This table covers 16 films with (11-20) faces. For each it gives surface energy, work function and mean nearest-neighbour distance, as calculated with PBEsol using the unnamed code.

```
crystal	crystal structure	film	surface energy (J/m²)	work function (eV)	mean nearest-neighbour distance (Å)
Sc3AlN4(11-20)	R-3m	4.6 Å	3.14	3.5	2.07
ThCu2(11-20)	P6/mmm	10.8 Å	1.72	3.8	2.64
Al3Ni2(11-20)	P-3m1	8.0 Å	1.90	4.8	2.40
NbSiC2(11-20)	R3m	9.6 Å	1.92	4.0	1.91
ZrMoN2(11-20)	P-6m2	8.9 Å	1.80	3.8	2.10
ZnCu(11-20)	R-3m	6.6 Å	1.55	4.3	2.50
Ti4HgPbC2(11-20)	P-6m2	6.3 Å	2.18	3.7	2.24
TiAlMoC(11-20)	P-3m1	7.6 Å	2.79	3.7	2.20
Sc3InN4(11-20)	R-3m	4.8 Å	2.78	3.7	2.17
In2Au3Sb5(11-20)	R3m	6.7 Å	0.26	4.5	2.72
WSiC2(11-20)	R3m	7.7 Å	2.18	4.7	1.89
Ba2Ag2BiP(11-20)	P-6m2	7.1 Å	0.72	3.7	2.82
Al2Sn(11-20)	P6_222	11.2 Å	0.59	4.2	2.84
Hf2CoCuGe2(11-20)	R3m	6.2 Å	2.23	4.3	2.44
NbS(11-20)	NiAs type	9.8 Å	1.36	4.0	2.44
HfTaC2(11-20)	R-3m	8.0 Å	3.73	3.8	2.16
```

Most pairs of crystals follow one pattern. The one with the larger mean nearest-neighbour distance has the lower surface energy. This does not hold for TiAlMoC(11-20) and NbSiC2(11-20). TiAlMoC(11-20) has the larger mean nearest-neighbour distance of the two, 2.20 Å against 1.91 Å. Its surface energy of 2.79 J/m² is higher than the 1.92 J/m² of NbSiC2(11-20). Al2Sn(11-20) has the largest mean nearest-neighbour distance in the table, 2.84 Å. WSiC2(11-20) has the smallest mean nearest-neighbour distance, 1.89 Å.